**Computed mean nearest-neighbour distance, Debye temperature and longitudinal speed of sound of crystals of three elements**

For 15 crystals of three elements, the mean nearest-neighbour distance, Debye temperature and longitudinal speed of sound given here come from MACE-MPA-0 calculations run in MACE.

```
crystal	structure	mean nearest-neighbour distance (Å)	elastic Debye temperature (K)	longitudinal speed of sound (km/s)
Hf4C3N	Pm-3m	2.304	583.27	6.760
ZrMoN2	P-3m1	2.244	555.42	7.329
Ti3SnO8	C222	1.961	499.46	7.409
Al5NiCu4	Cm	2.448	485.23	6.228
ScInO3	P6_3/mmc	2.100	460.52	6.418
MnZn3O4	Pm-3m	2.196	447.09	6.203
CoNiCu	P3m1	2.477	444.74	5.596
ZnGaFe6	P2/m	2.499	402.37	5.479
TaW2Mo	P2/m	2.754	358.72	5.461
Ni3PdGe4	Cc	2.399	325.52	4.716
In2Ni3Ag	P6/mmm	2.636	263.27	4.120
Cu2PdSn	P2_1/m	2.639	241.71	4.007
CdSnS2	P4/mmm	2.833	236.04	3.970
Pb5SeS4	C2/m	3.011	197.09	3.293
Ga6Bi5Sb	Pmm2	2.734	174.10	3.207
```

Crystals with a larger mean nearest-neighbour distance mostly have a lower longitudinal speed of sound, though not without exception. Hf4C3N and MnZn3O4 go against this tendency: Hf4C3N has the larger mean nearest-neighbour distance (2.304 Å against 2.196 Å), yet its longitudinal speed of sound is higher (6.760 km/s against 6.203 km/s). The mean nearest-neighbour distance ranges from 1.961 Å for Ti3SnO8 to 3.011 Å for Pb5SeS4.